Using Quantum ESPRESSO 7.5 with WC, density of states near the Fermi level and Fermi velocity were calculated for 11 crystals of the NiAs type. The table gives the results. Geometries come from an earlier relaxation with PBE. Mean atomic masses come from the formulas, not from the calculations.

```
crystal	mean atomic mass (u)	DOS within 0.2 eV of the Fermi level (states/eV per atom)	mean Fermi velocity (×10⁵ m/s)
PtBi	202	0.48	8.678
PdBi	158	0.49	8.207
PtSb	158	0.48	7.479
RhBi	156	0.66	5.940
NiBi	134	0.66	5.899
PdTe	117	0.50	5.809
CrSb	87	0.56	4.672
CrPb	130	0.80	4.360
CrAs	63	0.59	4.343
CrP	41	0.63	3.495
NiS	45	0.66	3.363
```

The Fermi velocity ranges from 3.363 ×10⁵ m/s for NiS to 8.678 ×10⁵ m/s for PtBi. A higher Fermi velocity tends to come with a higher mean atomic mass in this set. Not every pair fits. PdTe has 5.809 ×10⁵ m/s for the Fermi velocity and CrPb has 4.360 ×10⁵ m/s, but the mean atomic mass of PdTe (117 u) is lower than that of CrPb (130 u). Mean Fermi velocity: 7.181 ×10⁵ m/s for the 4 crystals that contain bismuth, 4.789 ×10⁵ m/s for all others.